We look at the surface energy and mean nearest-neighbour distance of 8 films with (11-20) faces. The numbers are calculated, not measured. The method is PET-OMat-S+D3(BJ), and the program is UPET.

\begin{tabular}{lrrrr}
\hline
crystal & crystal structure & film & surface energy (J/m²) & mean nearest-neighbour distance (Å) \\
\hline
ZnHg2SeS2(11-20) & P3m1 & 8.3 Å & 0.32 & 2.437 \\
HgCdTe2(11-20) & R3m & 9.2 Å & 0.30 & 2.787 \\
Ga2AsP(11-20) & R3m & 4.0 Å & 0.74 & 2.346 \\
CaBe2As2(11-20) & P-3m1 & 5.7 Å & 1.01 & 2.355 \\
GaP(11-20) & wurtzite & 7.7 Å & 0.93 & 2.334 \\
Cd4HgS5(11-20) & R3m & 4.2 Å & 0.44 & 2.473 \\
AlGa4As3P2(11-20) & R3m & 7.9 Å & 0.89 & 2.386 \\
GaAlAs2(11-20) & R3m & 6.0 Å & 0.91 & 2.451 \\
\hline
\end{tabular}

- The surface energy and the mean nearest-neighbour distance tend to move in opposite directions. A higher surface energy mostly comes with a smaller mean nearest-neighbour distance.
- An exception appears with GaAlAs2(11-20) and Ga2AsP(11-20). Of the two, GaAlAs2(11-20) has the higher surface energy: 0.91 J/m² versus 0.74 J/m². Its mean nearest-neighbour distance, however, is larger: 2.451 Å versus 2.346 Å.
- The largest mean nearest-neighbour distance in the table is that of HgCdTe2(11-20). The smallest is that of GaP(11-20).